The table below lists the density of states near the Fermi level and work function of 18 films that contain indium. I calculate all values with PBEsol in VASP 6.6.1.

```
crystal	crystal structure	film	DOS within 0.2 eV of the Fermi level (states/eV per atom)	work function (eV)
LaInCu2(110)	Heusler	7.2 Å	0.63	3.233
NbInC2(001)	–	9 Å, In at the surface	0.32	3.555
Li2InNi(110)	F-43m	4.3 Å	0.46	3.646
Li2TiInO4(001)	–	8 Å, In at the surface	0.23	3.666
BaIn2SiGe(100)	I4mm	9.2 Å	0.50	3.704
Sc9InCd2(111)	–	8 Å, Cd at the surface	1.65	3.822
In3Tl2Sn5Bi5(100)	–	9 Å, Tl at the surface	0.55	3.964
ZnIn2(101)	I4/mcm	10.5 Å	0.45	3.995
InSn(010)	C2/m	10.1 Å	0.52	4.013
Ga4In2Au3(111)	–	10 Å, In at the surface	0.44	4.033
GaIn3Te4(010)	P-1	20.9 Å	0.35	4.105
In2WMoAs2(100)	C2/m	18.7 Å	0.83	4.110
In4NiAg(100)	I422	6.7 Å	0.46	4.224
In2NiCu2Au(11-20)	P3m1	4.4 Å	0.45	4.421
InAu(110)	–	8 Å, Au at the surface	0.30	4.463
InN(110)	rock salt	21.4 Å	0.09	4.505
InPd(110)	CsCl type	6.9 Å	0.51	4.509
InNi2Sb(100)	Pmn2_1	7.6 Å	0.55	4.544
```

The work function is largest for InNi2Sb(100), at 4.544 eV, and smallest for LaInCu2(110), at 3.233 eV. Here the density of states near the Fermi level and the work function seem unrelated, at least in any way the table makes clear.